### Table of density, formation energy and lattice parameter a: crystals of the CsCl type that contain magnesium

We ran SevenNet-l3i5 calculations in SevenNet for 6 crystals of the CsCl type that contain magnesium, and the table shows the resulting density, formation energy and lattice parameter a. Unlike the other columns, the mean atomic mass is worked out from the formula alone.

\begin{tabular}{lrrrr}
\hline
crystal & density (g/cm³) & formation energy (eV/atom) & a (Å) & mean atomic mass (u) \\
\hline
MgAu & 10.147 & -0.6184 & 3.31 & 111 \\
MgRh & 6.907 & -0.4814 & 3.13 & 64 \\
MgPd & 6.691 & -0.7285 & 3.19 & 65 \\
MgAg & 5.913 & -0.2382 & 3.34 & 66 \\
MgNi & 4.914 & -0.1531 & 3.04 & 41 \\
LiMg & 1.286 & -0.0559 & 3.43 & 16 \\
\hline
\end{tabular}

Looking at density and formation energy side by side, most crystals with a higher density show a lower formation energy. The trend does not hold for MgAu and MgPd. MgAu has a higher density than MgPd (10.147 g/cm³ and 6.691 g/cm³). Its formation energy of -0.6184 eV/atom is still higher than the -0.7285 eV/atom of MgPd. The highest density in this set belongs to MgAu (10.147 g/cm³). The lowest belongs to LiMg (1.286 g/cm³).